Calculated values of effective electron mass, density and band gap for crystals of space group Cmmm

In the following table you will find 9 crystals of space group Cmmm together with their effective electron mass, density and band gap. All of these numbers were calculated with r2SCAN+D3(BJ) in the unnamed code.

```
crystal,electron mass (mₑ),density (g/cm³),band gap (eV)
ScAuF4,0.74,5.45,1.2
ZrGeO4,0.41,5.71,2.0
SnSiO4,0.30,5.96,3.1
HfGeO4,0.37,8.01,2.3
TiSiO4,0.92,4.29,1.5
SnBr2F2,0.42,3.81,1.9
GaAuF4,0.63,6.50,0.7
BaSrHf2O6,0.49,7.98,4.2
AlAuF4,0.81,6.01,0.9
```

As a tendency, the effective electron mass falls as the band gap rises in this table. The tendency does not hold for TiSiO4 and GaAuF4. The band gap of TiSiO4 is 1.5 eV and that of GaAuF4 is 0.7 eV, but the effective electron mass of TiSiO4, 0.92 mₑ, is larger than the 0.63 mₑ of GaAuF4. The same kind of exception occurs with BaSrHf2O6 and ZrGeO4. Although BaSrHf2O6 has a larger band gap (4.2 eV, versus 2.0 eV for ZrGeO4), its effective electron mass is larger, namely 0.49 mₑ versus 0.41 mₑ. The mean band gap is 0.9 eV for the 3 crystals that contain gold and 2.5 eV for all other crystals here. The band gap ranges from 0.7 eV for GaAuF4 to 4.2 eV for BaSrHf2O6.